For this exercise we take 11 crystals that contain tin and tabulate their mean nearest-neighbour distance and density, values that were calculated with r2SCAN+D3(BJ) using the unnamed code. Unlike the other columns, the mean atomic mass needs no calculation of this kind, since it follows from the formula.

| crystal | structure | mean atomic mass (u) | mean nearest-neighbour distance (Å) | density (g/cm³) |
|---|---|---|---|---|
| Cu2ZnSnSe4 | I-4 | 78.4 | 2.4253 | 5.73 |
| CdSn3O4 | Pmm2 | 66.6 | 2.1687 | 6.58 |
| SnSb2O4 | R-3m | 60.9 | 2.3194 | 6.44 |
| CdSnO2 | P2_1/m | 65.8 | 2.1093 | 6.51 |
| BaNaAgSnSe4 | C2 | 87.8 | 2.7007 | 5.12 |
| SiSn | wurtzite | 73.4 | 2.5903 | 4.54 |
| NbSn2SeS5 | P3m1 | 63.3 | 2.5530 | 4.72 |
| Hf3SnSe2S6 | C2/m | 83.7 | 2.5648 | 5.91 |
| AuSn2Bi2 | C222 | 170.5 | 2.9425 | 10.34 |
| GeSn2N4 | P2_1/m | 52.3 | 1.9162 | 5.77 |
| TiSn2Se2S4 | C2/m | 63.5 | 2.5329 | 4.59 |

There is a general tendency for the mean nearest-neighbour distance to be larger in crystals whose mean atomic mass is higher, even if not every pair follows it. A case that runs against it is CdSn3O4, whose mean atomic mass of 66.6 u exceeds the 63.3 u of NbSn2SeS5, while its mean nearest-neighbour distance of 2.1687 Å is smaller than the value for NbSn2SeS5, 2.5530 Å. Of all the crystals in the table, AuSn2Bi2 has the largest mean nearest-neighbour distance, 2.9425 Å, and GeSn2N4 the smallest, 1.9162 Å.